# Table of elastic constant C13, volume per atom and bulk modulus for crystals of space group P4/mmm

The values below were calculated, not measured. They cover elastic constant C13, volume per atom and bulk modulus for 9 crystals of space group P4/mmm and were obtained with MACE-MPA-0+D3(BJ) in MACE.

<table>
<tr><th>crystal</th><th>C13 (GPa)</th><th>volume per atom (Å³)</th><th>bulk modulus (GPa)</th></tr>
<tr><td>LaTi2AgO6</td><td>145.4</td><td>11.832</td><td>201.2</td></tr>
<tr><td>TiSnPb2O6</td><td>109.1</td><td>12.995</td><td>169.8</td></tr>
<tr><td>KLaSn2O6</td><td>98.2</td><td>13.566</td><td>158.3</td></tr>
<tr><td>KLaHfSnO6</td><td>99.3</td><td>13.680</td><td>164.9</td></tr>
<tr><td>BaSrZrSnO6</td><td>76.0</td><td>14.445</td><td>148.1</td></tr>
<tr><td>TiPbSeO2</td><td>30.1</td><td>16.178</td><td>108.4</td></tr>
<tr><td>BaSrSO</td><td>19.6</td><td>24.655</td><td>54.6</td></tr>
<tr><td>CsPbBr2Cl</td><td>8.8</td><td>40.138</td><td>22.1</td></tr>
<tr><td>CsBaBr2Cl</td><td>2.3</td><td>46.966</td><td>16.0</td></tr>
</table>

Of the crystals listed, CsBaBr2Cl had the largest volume per atom, 46.966 Å³, and LaTi2AgO6 the smallest volume per atom, 11.832 Å³. A tendency showed between bulk modulus and volume per atom: as one rose, the other mostly fell. KLaHfSnO6 and KLaSn2O6 did not fit the tendency. KLaHfSnO6 had the higher bulk modulus, 164.9 GPa against 158.3 GPa, and still the larger volume per atom, 13.680 Å³ against 13.566 Å³. Crystals that contain tin, 4 in all, averaged 13.671 Å³ in volume per atom, against 27.954 Å³ for the remaining ones.